# Minimum optical phonon frequency and bulk modulus, computed for crystals of space group Pmn2_1

This table lists minimum optical phonon frequency and bulk modulus for 15 crystals of space group Pmn2_1, all calculated with PET-MAD-S 1.6 in UPET.

| crystal | min. optical phonon at Γ (cm⁻¹) | bulk modulus (GPa) |
|---|---|---|
| HfWCN | 124.19 | 288.58 |
| YNbSi2 | 124.15 | 117.58 |
| ZrHfSiGe | 102.97 | 128.35 |
| LaNbSi2 | 96.51 | 103.02 |
| RuWP2 | 96.29 | 181.62 |
| Pd2SiSn | 81.26 | 113.28 |
| TaNbO4 | 81.25 | 224.31 |
| ZnAlPd4 | 73.68 | 151.24 |
| MgAl2InSi2 | 71.36 | 66.34 |
| Li3BiO4 | 70.72 | 66.30 |
| CuAg2Sn | 67.42 | 90.86 |
| CuInS2 | 50.70 | 63.98 |
| Li2AlCuN2 | 36.17 | 122.08 |
| AlCd2AgS4 | 35.72 | 61.89 |
| AgBiF4 | 28.35 | 60.03 |

Roughly speaking, crystals with a higher bulk modulus tend to have a higher minimum optical phonon frequency too. It doesn't hold for TaNbO4 compared with YNbSi2. Its bulk modulus is higher (224.31 GPa against 117.58 GPa), yet its minimum optical phonon frequency, at 81.25 cm⁻¹, is lower than that of YNbSi2, at 124.15 cm⁻¹. Compare ZnAlPd4 with LaNbSi2 as well: ZnAlPd4 has a higher bulk modulus, 151.24 GPa against 103.02 GPa, and still its minimum optical phonon frequency of 73.68 cm⁻¹ is lower than the 96.51 cm⁻¹ we get for LaNbSi2.